### Work function and density of states near the Fermi level of films that contain ruthenium

I ran LDA calculations in VASP on 14 films that contain ruthenium to get their work function and density of states near the Fermi level. The table gives the results. I used structures relaxed with PBEsol as input for these calculations.

```
crystal	crystal structure	film	work function (eV)	DOS within 0.2 eV of the Fermi level (states/eV per atom)
Al4NiRu(11-20)	R-3m	8.1 Å	4.69	0.47
Co2IrRuSi4(001)	–	9 Å, Ir at the surface	4.94	0.58
NiPd2RuGe2(100)	P4/nmm	5.5 Å	4.89	0.60
RuGe2(111)	fluorite	16.9 Å	4.80	0.72
Al3CoRhRu(010)	Amm2	8.3 Å	5.02	0.73
LaRu2P2(101)	I4/mmm	7.5 Å	4.90	0.79
Ir3Ru2W5(100)	–	11 Å, Ru at the surface	5.06	0.83
SrRu2As2(100)	I4/mmm	4.2 Å	4.58	0.85
TiAlRu2(110)	Heusler	4.3 Å	4.89	1.14
RhRu(100)	C2	12.6 Å	5.09	1.15
CoRu(0001)	–	9 Å, Co at the surface	5.00	1.37
FeCoRu(010)	–	8 Å, Ru at the surface	5.39	1.47
NiPtRu2(010)	Cm	6.6 Å	5.06	1.69
PdRu(10-10)	–	9 Å, Ru at the surface	5.62	1.86
```

The highest density of states near the Fermi level here belongs to PdRu(10-10), at 1.86 states/eV per atom. At the other end is Al4NiRu(11-20), with 0.47 states/eV per atom. On the whole, the density of states near the Fermi level is higher where the work function is larger. An exception I find is Co2IrRuSi4(001), whose work function (4.94 eV) is larger than that of SrRu2As2(100) (4.58 eV) while its density of states near the Fermi level (0.58 states/eV per atom) is lower than that of SrRu2As2(100) (0.85 states/eV per atom). Al3CoRhRu(010) and CoRu(0001) are almost equal in work function, at 5.02 eV and 5.00 eV. Their densities of states near the Fermi level, 0.73 states/eV per atom and 1.37 states/eV per atom, are not.